Bulk modulus, volume per atom and shear modulus of crystals that contain indium

This table covers 13 crystals that contain indium. For each crystal it gives the bulk modulus, volume per atom and shear modulus. The values come from calculations with MACE-MPA-0, run in MACE.

```json
[
  {"crystal": "Al4Ga3InO12", "structure": "R3", "bulk modulus (GPa)": 205, "volume per atom (Å³)": 9.650, "shear modulus (GPa)": 105},
  {"crystal": "Al5InN6", "structure": "P31m", "bulk modulus (GPa)": 176, "volume per atom (Å³)": 11.409, "shear modulus (GPa)": 99},
  {"crystal": "Mn3In2Ru3C2", "structure": "Pmmm", "bulk modulus (GPa)": 185, "volume per atom (Å³)": 13.335, "shear modulus (GPa)": 89},
  {"crystal": "Sc2Ga3In3O12", "structure": "R3", "bulk modulus (GPa)": 160, "volume per atom (Å³)": 11.668, "shear modulus (GPa)": 67},
  {"crystal": "In3Ru2Pb", "structure": "Pmma", "bulk modulus (GPa)": 87, "volume per atom (Å³)": 22.354, "shear modulus (GPa)": 38},
  {"crystal": "Al2In2AsP3", "structure": "Cmm2", "bulk modulus (GPa)": 80, "volume per atom (Å³)": 24.090, "shear modulus (GPa)": 35},
  {"crystal": "AlInCd2O5", "structure": "P6_3/mmc", "bulk modulus (GPa)": 128, "volume per atom (Å³)": 13.629, "shear modulus (GPa)": 34},
  {"crystal": "InPt2As", "structure": "Pmn2_1", "bulk modulus (GPa)": 133, "volume per atom (Å³)": 18.464, "shear modulus (GPa)": 33},
  {"crystal": "Ga7InAs8", "structure": "Pm", "bulk modulus (GPa)": 60, "volume per atom (Å³)": 24.475, "shear modulus (GPa)": 29},
  {"crystal": "AlGa4InAs6", "structure": "P3m1", "bulk modulus (GPa)": 61, "volume per atom (Å³)": 24.637, "shear modulus (GPa)": 29},
  {"crystal": "Na3InO2", "structure": "Pmmm", "bulk modulus (GPa)": 35, "volume per atom (Å³)": 17.807, "shear modulus (GPa)": 24},
  {"crystal": "AlIn2Sb3", "structure": "I-4m2", "bulk modulus (GPa)": 44, "volume per atom (Å³)": 33.845, "shear modulus (GPa)": 19},
  {"crystal": "GaInBiAs", "structure": "Cm", "bulk modulus (GPa)": 41, "volume per atom (Å³)": 31.336, "shear modulus (GPa)": 16}
]
```

Al4Ga3InO12 has the highest bulk modulus in the table, at 205 GPa. Na3InO2 has the lowest, at 35 GPa. In most cases, the crystal with the higher shear modulus also has the higher bulk modulus. In3Ru2Pb and InPt2As form an exception. In3Ru2Pb has the higher shear modulus of the two, with 38 GPa against 33 GPa. Its bulk modulus, however, is lower, with 87 GPa against 133 GPa. Of the crystals in the table, 5 contain arsenic. For these, the bulk modulus averages 75 GPa. For the rest, it averages 128 GPa.